Substitution energy and density of states near the Fermi level of point defects in crystals that contain sulfur: calculated values

For 12 point defects in crystals that contain sulfur, the substitution energy and density of states near the Fermi level were calculated with r2SCAN, using the unnamed plane-wave code. The results are collected in the following table.

| crystal | crystal structure | defect | substitution energy (eV) | DOS within 0.4 eV of the Fermi level (states/eV per atom) |
|---|---|---|---|---|
| ReMoTe2S2 | Imm2 | Nb-doped, cell of 24 atoms | −0.53 | 0.433 |
| HfTaNb2S8 | – | N-doped, sheet, cell of 36 atoms | 0.45 | 0.300 |
| TaWS4 | – | La-doped, sheet, cell of 36 atoms | 1.15 | 0.300 |
| TiNbS4 | Cmmm | P-doped, cell of 24 atoms | 1.36 | 0.322 |
| ThSiS | I4/mmm | P-doped, cell of 30 atoms | 1.68 | 0.190 |
| CuAsS | Pnma | N-doped, cell of 24 atoms | 1.97 | 0.184 |
| TiS | WC type | Mn-doped, cell of 36 atoms | 2.04 | 0.315 |
| LaZnSbS | P4/nmm | Zr-doped, cell of 32 atoms | 2.05 | 0.084 |
| Co2NiS4 | I4_1/amd | Pb-doped, cell of 28 atoms | 2.48 | 0.570 |
| La4Se3S | Pm-3m | N-doped, cell of 32 atoms | 2.62 | 0.557 |
| MgCu3Se2S2 | P3m1 | Ag-doped, cell of 32 atoms | 3.38 | 0.642 |
| Re3MoTe4S4 | R3m | Bi-doped, cell of 48 atoms | 3.39 | 0.282 |

In this table, knowing the density of states near the Fermi level of a crystal said little about its substitution energy. Among the crystals of the table, Bi-doped Re3MoTe4S4 had the highest substitution energy, at 3.39 eV, and Nb-doped ReMoTe2S2 the lowest, at −0.53 eV.

The defects were neutral, and their energies referred to atoms exchanged with the pure elements.